## Calculated values of substitution energy and distance to the site's neighbours for arsenic-doped crystals

For 15 arsenic-doped crystals, the substitution energy and distance to the site's neighbours were calculated with PBEsol using VASP 6.6.1. The results are tabulated below.

| crystal | crystal structure | defect | substitution energy (eV) | mean distance to neighbours (Å) |
|---|---|---|---|---|
| BaTiO3 | Amm2 | As-doped, cell of 40 atoms | 8.3 | 2.3570 |
| AlGaIn2N4 | I-4 | As-doped, cell of 32 atoms | 2.4 | 2.1428 |
| PbSe | rock salt | As-doped, cell of 32 atoms | 1.6 | 2.9825 |
| Ag2Se | P2_12_12_1 | As-doped, cell of 24 atoms | 0.9 | 2.6475 |
| Hg4Te3Se | P-43m | As-doped, cell of 32 atoms | 0.8 | 2.5708 |
| Sn3Te2Se | P-3m1 | As-doped, −0.75% biaxial strain in the (0001) plane, cell of 24 atoms | 0.8 | 2.9144 |
| LiFeP | P4/nmm | As-doped, cell of 24 atoms | 0.7 | 2.3039 |
| CdSb2O6 | P-31m | As-doped, cell of 27 atoms | 0.7 | 1.8678 |
| CoCuSi4 | R-3m | As-doped, +4.5% biaxial strain in the (0001) plane, cell of 24 atoms | 0.5 | 2.6640 |
| Si5Ge | P2/m | As-doped, cell of 24 atoms | 0.4 | 2.4500 |
| Al3Sb2P | Imm2 | As-doped, cell of 30 atoms | 0.2 | 2.4857 |
| Hf6Ni16Ge7 | Fm-3m | As-doped, cell of 29 atoms | 0.0 | 2.3358 |
| Sn4P3 | R-3m | As-doped, cell of 28 atoms | 0.0 | 2.8168 |
| In2SbP | P-4m2 | As-doped, cell of 32 atoms | -0.4 | 2.6368 |
| ZnN2O6 | Pa-3 | As-doped, cell of 36 atoms | -1.1 | 1.6579 |

As-doped BaTiO3 had the highest substitution energy, at 8.3 eV, and As-doped ZnN2O6 the lowest, at -1.1 eV. In this set, the distance to the site's neighbours did not follow the substitution energy in any clear way. The 3 crystals that contain oxygen had a mean substitution energy of 2.6 eV. The others had a mean of 0.7 eV.

Defect energies were given for neutral defects, with atoms exchanged against the pure elements.